### Table of longitudinal speed of sound, Poisson's ratio, lattice parameter a and Debye temperature for crystals with the wurtzite structure

This table holds the longitudinal speed of sound, Poisson's ratio, lattice parameter a and Debye temperature that I calculated for 7 crystals with the wurtzite structure. The calculations were done with PET-MAD-S 1.6 in UPET 0.3.1.

| crystal | longitudinal speed of sound (km/s) | Poisson's ratio | a (Å) | elastic Debye temperature (K) |
|---|---|---|---|---|
| AlP | 7.9 | 0.253 | 3.8687 | 548 |
| GaP | 6.0 | 0.238 | 3.8393 | 423 |
| InN | 5.6 | 0.327 | 3.5460 | 376 |
| ZnSe | 4.3 | 0.297 | 4.0008 | 273 |
| InAs | 4.1 | 0.294 | 4.3036 | 240 |
| GeSn | 4.0 | 0.272 | 4.3359 | 241 |
| LaTe | 3.1 | 0.409 | 4.8165 | 117 |

Of all the crystals, LaTe has the largest lattice parameter a, at 4.8165 Å, and InN has the smallest, at 3.5460 Å. On the whole, a higher longitudinal speed of sound goes with a smaller lattice parameter a in this table. This does not hold for AlP and InN. Although AlP has the higher longitudinal speed of sound (7.9 km/s against 5.6 km/s), its lattice parameter a of 3.8687 Å is larger than that of InN, 3.5460 Å.